The table below lists the electron affinity, minimum direct gap and ionisation energy of 9 single layers, calculated with HSE06@PBE in GPAW. Relaxation of the crystal structures had been carried out with r2SCAN+rVV10 beforehand.

| crystal | electron affinity (eV) | minimum direct gap (eV) | ionisation energy (eV) |
|---|---|---|---|
| SnPS3 | 3.8 | 2.66 | 6.2 |
| MoTe4Br | 3.8 | 1.62 | 5.3 |
| GeSnSeS | 3.6 | 1.82 | 5.0 |
| WS2 | 3.5 | 2.35 | 5.9 |
| GeSnS3 | 3.4 | 2.69 | 6.1 |
| ZrI2 | 3.3 | 0.89 | 4.2 |
| HfSnO3 | 1.5 | 5.01 | 6.2 |
| B2O3 | 1.1 | 7.98 | 8.7 |
| MgH2O2 | 0.9 | 4.97 | 5.9 |

Of all entries, B2O3 has the highest ionisation energy at 8.7 eV, while ZrI2 has the lowest at 4.2 eV. Minimum direct gap and ionisation energy tend to rise together here, with some exceptions. Against the tendency, MgH2O2 shows a larger minimum direct gap than SnPS3 (4.97 eV vs. 2.66 eV), while its ionisation energy is lower (5.9 eV vs. 6.2 eV). Of the crystals in the table, 3 contain oxygen. Their mean ionisation energy is 6.9 eV, compared with 5.5 eV for the remainder.